**Crystals of four elements: density and elastic constant C12**

For 10 crystals of four elements I calculated the density and elastic constant C12 with MACE-MPA-0, using MACE, and collected the results below.

| crystal | structure | density (g/cm³) | C12 (GPa) |
|---|---|---|---|
| FeNi9PdPt | P4mm | 10.34 | 165.5 |
| InCo4Ni2Sb | R-3m | 9.53 | 136.6 |
| Pb4Te2SeS | P4/mmm | 7.66 | 38.7 |
| Sr2HfPbO6 | P4/m | 7.47 | 84.3 |
| LiMg2In2Pd3 | P-4m2 | 7.30 | 29.9 |
| ScBiSeO2 | I4mm | 7.04 | 50.9 |
| TiVMoN3 | P3m1 | 6.85 | 177.2 |
| SiGePbC | P3m1 | 6.65 | 47.9 |
| Zn3BiAs2P | P-6m2 | 5.00 | 52.3 |
| AlB2As2P | P3m1 | 4.03 | 50.9 |

Within this table, knowing the density doesn't help much in guessing the elastic constant C12. The highest elastic constant C12 belongs to TiVMoN3 (177.2 GPa), the lowest to LiMg2In2Pd3 (29.9 GPa).